Below are the band gaps of 17 crystals that contain lithium. None of these numbers are measured. They come from HSE06@PBE calculations done in GPAW 26.7.0. For the structures themselves, a relaxation with PBEsol was done first, and these calculations start from it. The mean atomic mass in the table is not a calculated result. It follows directly from the formula.

```
crystal     structure  mean atomic mass (u)  band gap (eV)
NaLi3O2         Pn-3m                    13            5.5
LiP2HO6           R32                    17            5.2
Li2HCl           R-3m                    13            5.1
Li2TaNbO6         R-3                    38            4.8
LiNbO3            R3m                    30            4.6
LiNbO3           Amm2                    30            4.3
Li8PbO6           R-3                    24            4.0
Na2LiAlH6       Fm-3m                     9            3.7
BaLi2S2         P-3m1                    43            3.7
KLiAgI3          Pmm2                    89            3.6
Na2LiRh3O6       C2/m                    38            3.1
LiHf2SbO6       I-42m                    58            2.8
LiTeH          Pmc2_1                    45            2.7
Li6InAuS4         R-3                    40            2.0
BaLiP           P-62m                    58            1.5
NaLi2Sb       Heusler                    40            1.2
BaLiGaP2        I-4m2                    55            1.1
```

Looking at the band gap, the range runs from 1.1 eV for BaLiGaP2 up to 5.5 eV for NaLi3O2. On the whole, the mean atomic mass goes down as the band gap goes up: where the band gap is larger, the mean atomic mass is usually lower. An example that does not fit is KLiAgI3 against NaLi2Sb: 3.6 eV against 1.2 eV in band gap, but 89 u against 40 u in mean atomic mass, so the mean atomic mass of KLiAgI3 is higher. Splitting the table helps here: the 3 crystals that contain barium average 2.1 eV in band gap, the others 3.8 eV.